For 7 films that contain vanadium, the work function and net spin moment per atom were calculated with PBE using SIESTA 5.4.2. The results are collected in the following table. Structural relaxation was carried out separately, with PBEsol, before the present calculations.

```
crystal      crystal structure   film  work function (eV)  net moment per atom (μB)
Sc2V(11-20)              P-6m2  7.0 Å                 3.1                      0.64
VAlO3(0001)                R-3  9.1 Å                 3.1                      0.40
VNiP(110)         half-Heusler  3.8 Å                 3.9                      0.67
NbVO4(100)               I-4m2  5.8 Å                 3.9                      0.25
VNiSi(110)        half-Heusler  5.7 Å                 4.4                      0.12
VO2(001)                rutile  7.0 Å                 4.5                      0.20
TiVO4(100)               I-4m2  3.7 Å                 4.6                      0.12
```

Crystals with a larger net spin moment per atom tend to have a smaller work function. Comparing VNiP(110) with VAlO3(0001) gives a counterexample. The net spin moment per atom is larger for VNiP(110) (0.67 μB against 0.40 μB), while the work function is larger (3.9 eV against 3.1 eV).